Table of density of states near the Fermi level and outward shift of the neighbours for hafnium vacancies

Listed here are 8 hafnium vacancies with their density of states near the Fermi level and outward shift of the neighbours, all calculated with r2SCAN using VASP.

| crystal | crystal structure | defect | DOS within 0.4 eV of the Fermi level (states/eV per atom) | mean outward shift of neighbours (Å) |
|---|---|---|---|---|
| HfMo2 | cubic Laves | Hf vacancy, cell of 23 atoms | 0.758 | −0.005 |
| MgHf | R-3m | Hf vacancy, cell of 31 atoms | 0.757 | 0.011 |
| Hf4CN3 | I4/mmm | Hf vacancy (next to 2 C and 4 N), cell of 31 atoms | 0.204 | 0.086 |
| HfB2 | P6/mmm | Hf vacancy, cell of 23 atoms | 0.146 | −0.006 |
| Hf8N5 | P-4m2 | Hf vacancy (site 2 of 4), cell of 25 atoms | 0.407 | 0.035 |
| ZrHf2TiSi8 | C222 | Hf vacancy, cell of 23 atoms | 0.406 | −0.071 |
| Hf2SnC | P6_3/mmc | Hf vacancy, cell of 31 atoms | 0.292 | 0.107 |
| HfAu2 | I4/mmm | Hf vacancy, cell of 26 atoms | 0.292 | −0.022 |

The largest outward shift of the neighbours in the table belongs to the Hf vacancy in Hf2SnC, at 0.107 Å, and the smallest to the Hf vacancy in ZrHf2TiSi8, at −0.071 Å. Judged from this table, outward shift of the neighbours and density of states near the Fermi level are not related in any obvious manner.